**Overview of volume per atom and elastic constant C11 for crystals of three elements**

For 18 crystals of three elements we calculated the volume per atom and elastic constant C11 with SevenNet-0 in SevenNet 0.13.0, and the results are in the table below.

\begin{tabular}{lrr}
\hline
crystal & volume per atom (Å³) & C11 (GPa) \\
\hline
Ti2MoN3 (P-3m1) & 9.8 & 406.62 \\
Ti2NbN3 (P-3m1) & 10.1 & 408.76 \\
Sc4AlN5 (I4/mmm) & 10.9 & 371.87 \\
Fe3PdN (Pm-3m) & 11.5 & 352.99 \\
InCo4P (P-6m2) & 12.1 & 169.29 \\
LiGa2Co (Heusler) & 12.7 & 112.03 \\
NiCu2Ag (P4mm) & 13.1 & 182.40 \\
Hf2Nb2C3 (I4/mmm) & 13.5 & 467.65 \\
VMn2Sn (Heusler) & 13.7 & 242.47 \\
Cu3AgPt (R3m) & 14.2 & 234.46 \\
RbZnF3 (cubic perovskite) & 14.7 & 104.22 \\
Ta5RuW4 (P4/mmm) & 16.9 & 303.70 \\
LaFeS3 (cubic perovskite) & 18.4 & 115.45 \\
Y2CuS4 (I4/mmm) & 20.4 & 170.68 \\
V4AlSe8 (F-43m) & 20.9 & 85.18 \\
MgAuSn (P6\_3mc) & 22.9 & 71.09 \\
MgGa2Se4 (I-4) & 26.2 & 46.06 \\
AlAuTe2 (P3m1) & 31.2 & 53.36 \\
\hline
\end{tabular}

Of all crystals in the table, AlAuTe2 has the largest volume per atom (31.2 Å³) and Ti2MoN3 the smallest volume per atom (9.8 Å³). On the whole, the volume per atom and the elastic constant C11 move in opposite directions: a larger volume per atom tends to come with a lower elastic constant C11.

Ta5RuW4 and LiGa2Co go the other way. Although the volume per atom of Ta5RuW4 (16.9 Å³) is larger than that of LiGa2Co (12.7 Å³), the elastic constant C11 of Ta5RuW4 (303.70 GPa) is higher than that of LiGa2Co (112.03 GPa). Likewise, Hf2Nb2C3 has the larger volume per atom when set against Fe3PdN (13.5 Å³ and 11.5 Å³), yet its elastic constant C11 is higher, with 467.65 GPa for Hf2Nb2C3 and 352.99 GPa for Fe3PdN.